# A table of point defects in crystals that contain arsenic with their maximum shift of a host atom, outward shift of the neighbours and density of states near the Fermi level

Here we collect 11 point defects in crystals that contain arsenic together with their maximum shift of a host atom, outward shift of the neighbours and density of states near the Fermi level. Every value was calculated with PBEsol, using the unnamed plane-wave code.

| crystal | crystal structure | defect | max. shift of a host atom (Å) | mean outward shift of neighbours (Å) | DOS within 0.4 eV of the Fermi level (states/eV per atom) |
|---|---|---|---|---|---|
| La2Al2GaAs | Imm2 | As-on-Ga antisite, cell of 30 atoms | 0.1 | 0.06 | 0.4 |
| BaMn2As2 | I4/mmm | Mn vacancy, cell of 24 atoms | 0.1 | −0.09 | 0.5 |
| KFe2As2 | I4/mmm | K vacancy, cell of 24 atoms | 0.1 | −0.03 | 0.8 |
| Y8SbAs3Te4 | R-3m | Sb-on-As antisite, cell of 32 atoms | 0.1 | 0.12 | 0.4 |
| In7Sb2As5 | Immm | Sb vacancy, cell of 27 atoms | 0.2 | 0.02 | 0.4 |
| BaHfAs2 | R-3m | Hf-on-Ba antisite, cell of 28 atoms | 0.2 | −0.15 | 0.3 |
| Ti4As3 | I-43d | As-on-Ti antisite, cell of 28 atoms | 0.2 | 0.01 | 0.7 |
| In8As5N3 | I-4m2 | As vacancy (site 1 of 2), cell of 31 atoms | 0.5 | −0.15 | 0.2 |
| Ga3InSb2As2 | Pmm2 | Ga vacancy (site 1 of 2), cell of 31 atoms | 0.7 | −0.34 | 0.3 |
| In4As2PN | R3m | P vacancy, cell of 31 atoms | 0.8 | −0.20 | 0.2 |
| CsCd4As3 | R-3m | As vacancy (4-fold site), cell of 31 atoms | 1.0 | −0.09 | 0.1 |

- The outward shift of the neighbours and the maximum shift of a host atom tend to move in opposite directions: crystals with a larger outward shift of the neighbours usually have a smaller maximum shift of a host atom.
- The Sb vacancy in In7Sb2As5 and the Mn vacancy in BaMn2As2 go against the tendency. Although the outward shift of the neighbours of the Sb vacancy in In7Sb2As5 is larger (0.02 Å versus −0.09 Å), its maximum shift of a host atom is larger than that of the Mn vacancy in BaMn2As2 (0.2 Å versus 0.1 Å).
- If we take the 4 crystals that contain indium, their outward shift of the neighbours averages −0.17 Å. For the rest of the table the average is −0.02 Å.